**Table of formation energy, mean nearest-neighbour distance and density for crystals that contain hafnium**

The formation energy, mean nearest-neighbour distance and density shown here for 6 crystals that contain hafnium come from PBE calculations run in Quantum ESPRESSO. The mean atomic mass is taken from the formula rather than from the calculations.

| crystal | structure | formation energy (eV/atom) | mean nearest-neighbour distance (Å) | mean atomic mass (u) | density (g/cm³) |
|---|---|---|---|---|---|
| HfTa3O8 | Immm | -2.7549 | 2.04 | 70.8 | 9.6 |
| MgHf2CdO6 | R3 | -2.8323 | 2.08 | 59.0 | 7.8 |
| Hf2Al3C4 | P6_3/mmc | -0.5422 | 2.11 | 54.0 | 7.5 |
| HfPbO2F2 | R3m | -2.8107 | 2.19 | 75.9 | 8.8 |
| Hf3NbC4 | Pm-3m | -0.9073 | 2.30 | 84.6 | 11.5 |
| HfNbV4 | R-3m | -0.0095 | 2.67 | 79.2 | 8.3 |

The highest density in the table belongs to Hf3NbC4, at 11.5 g/cm³, and the lowest density belongs to Hf2Al3C4, at 7.5 g/cm³. Crystals with a higher density tend to have a higher mean atomic mass as well. Compare HfTa3O8 with HfNbV4. Although the density of HfTa3O8 is higher (9.6 g/cm³ against 8.3 g/cm³), its mean atomic mass is lower, at 70.8 u against 79.2 u. Even with heavier atoms, HfNbV4 ends up less dense than HfTa3O8. Each atom of HfNbV4 takes up 15.8 Å³, while each atom of HfTa3O8 takes up 12.2 Å³. Density is mean atomic mass divided by volume per atom, and the gap in volume is the larger effect. As usual with PBE, the volumes are likely slightly larger than measured and the densities slightly lower.